Formation energy and Debye temperature of crystals of space group R-3m: calculated values

The table lists the formation energy and Debye temperature of 10 crystals of space group R-3m, calculated with PET-OMat-S in UPET. The column for mean atomic mass followed from the composition alone and did not depend on the calculations.

| crystal | formation energy (eV/atom) | mean atomic mass (u) | elastic Debye temperature (K) |
|---|---|---|---|
| TbLuTe2 | −1.21 | 147 | 175.94 |
| LiVTe2 | −0.53 | 78 | 181.83 |
| VMn4Cr2W | −0.01 | 70 | 470.28 |
| IrRuSi4 | −0.40 | 68 | 343.09 |
| Zr2NiRuSi2 | −0.35 | 66 | 335.76 |
| AlFe2Sn | 0.00 | 64 | 431.31 |
| Mg6SbAs3 | −0.40 | 49 | 325.58 |
| Al3Co2Ni2 | −0.12 | 45 | 463.39 |
| V2PN | −0.84 | 37 | 540.16 |
| ZrV4N5 | −1.13 | 37 | 667.73 |

The highest Debye temperature in the table was found for ZrV4N5, at 667.73 K, and the lowest for TbLuTe2, at 175.94 K. Crystals with a higher mean atomic mass mostly showed a lower Debye temperature. Against this tendency, the mean atomic mass of VMn4Cr2W (70 u) exceeded that of Mg6SbAs3 (49 u), while the Debye temperature of VMn4Cr2W, at 470.28 K, was higher than that of Mg6SbAs3, at 325.58 K.